# Computed ionisation energy and minimum direct gap of films with (110) faces

For 13 films with (110) faces, the table gives the ionisation energy and minimum direct gap. The values come from calculations with PBE+D3(BJ), carried out in GPAW. The calculations start from structures relaxed with another method, PBEsol.

```
crystal        crystal structure                     film  ionisation energy (eV)  minimum direct gap (eV)
KF(110)                rock salt                   16.9 Å                   5.611                    4.714
CsCl(110)              CsCl type                   23.0 Å                   5.422                    4.505
SiO2(110)                 rutile                    5.9 Å                   8.101                    4.226
NaI(110)               rock salt                    4.5 Å                   5.801                    3.474
ZnS(110)             zinc blende                    7.6 Å                   6.094                    2.576
GaCuSe2(110)               I-42d                    4.0 Å                   5.546                    1.941
ZnSe(110)                      –  12 Å, Se at the surface                   5.649                    1.787
CsKS(110)           half-Heusler                    5.5 Å                   3.036                    1.741
AlSb(110)            zinc blende                    4.4 Å                   4.938                    1.661
Zn3TeSe2(110)                  –  12 Å, Te at the surface                   5.035                    1.442
GaP(110)             zinc blende                    5.8 Å                   5.357                    0.814
AlN(110)               rock salt                    5.7 Å                   4.599                    0.808
InCuSe2(110)               I-42d                   12.2 Å                   4.942                    0.479
```

Among these crystals, KF(110) reaches the largest minimum direct gap. The crystal with the smallest minimum direct gap is InCuSe2(110). Crystals with a higher ionisation energy tend to have a larger minimum direct gap as well. One exception is ZnS(110). Its ionisation energy of 6.094 eV exceeds the 5.611 eV of KF(110), but its minimum direct gap (2.576 eV) is smaller than that of KF(110) (4.714 eV). The 4 crystals that contain selenium have a mean minimum direct gap of 1.412 eV. The others average 2.724 eV. Similar ionisation energies need not mean similar minimum direct gaps. For CsCl(110) and GaP(110) the ionisation energy is 5.422 eV and 5.357 eV, while the minimum direct gap is 4.505 eV and 0.814 eV.